Films that contain thorium compared by surface energy and mean nearest-neighbour distance

Here we turn to 9 films that contain thorium. Their surface energy and mean nearest-neighbour distance, as calculated with PET-OMat-S in UPET, are listed in the table that follows.

| crystal | crystal structure | film | surface energy (J/m²) | mean nearest-neighbour distance (Å) |
|---|---|---|---|---|
| ThOs2Si2(100) | I4/mmm | 6.3 Å | 2.153 | 2.534 |
| ThWB4(010) | Cmmm | 9.6 Å | 2.041 | 2.043 |
| ThRu2Ge2(100) | I4/mmm | 8.5 Å | 1.731 | 2.579 |
| ThInNi(10-10) | P-62m | 6.3 Å | 1.244 | 2.778 |
| ThAu2Si2(100) | I4/mmm | 4.3 Å | 1.085 | 2.636 |
| ThN(001) | rock salt | 10.2 Å | 0.927 | 2.451 |
| ThCd2(11-20) | P6/mmm | 7.5 Å | 0.856 | 3.097 |
| ThBi2(100) | P4/nmm | 6.8 Å | 0.813 | 3.258 |
| ThSbTe(100) | P4/nmm | 4.4 Å | 0.605 | 3.171 |

Of the crystals in the table, ThBi2(100) has the largest mean nearest-neighbour distance, 3.258 Å, and ThWB4(010) the smallest, 2.043 Å. We can see a general tendency here: where the surface energy is higher, the mean nearest-neighbour distance is mostly smaller. Looking closely, ThRu2Ge2(100) and ThN(001) do not fit the pattern. The surface energy is 1.731 J/m² for ThRu2Ge2(100) and 0.927 J/m² for ThN(001), while the mean nearest-neighbour distance is 2.579 Å for ThRu2Ge2(100) and 2.451 Å for ThN(001), so the mean nearest-neighbour distance of ThRu2Ge2(100) is larger.